# Calculated product of resistivity and mean free path and lattice parameter b of crystals of space group Pmmm

We calculated the product of resistivity and mean free path and lattice parameter b of 7 crystals of space group Pmmm with PBEsol, using VASP 6.6.1, and collect the results in the table below. The mean atomic mass is determined by the composition and is therefore not an outcome of the calculations.

```
crystal   mean atomic mass (u)  resistivity × mean free path (×10⁻¹⁶ Ω m²)  b (Å)
Co2PdPt                    105                                         6.4  3.670
RhIr                       148                                         4.0  3.809
TiAl3                       32                                        14.7  3.912
Al5Cu                       33                                         6.4  3.915
AgPt                       151                                         9.3  3.963
TiAlCoNi                    48                                         8.7  4.080
SrCa                        64                                        34.3  5.390
```

In general, the lattice parameter b increases with the product of resistivity and mean free path, so that a larger product of resistivity and mean free path mostly goes along with a larger lattice parameter b. This trend is not without exceptions. TiAl3 has a larger product of resistivity and mean free path than TiAlCoNi (14.7 ×10⁻¹⁶ Ω m² against 8.7 ×10⁻¹⁶ Ω m²), yet its lattice parameter b is smaller (3.912 Å against 4.080 Å). Among the crystals considered, SrCa has the largest product of resistivity and mean free path (34.3 ×10⁻¹⁶ Ω m²), whereas RhIr has the smallest product of resistivity and mean free path (4.0 ×10⁻¹⁶ Ω m²).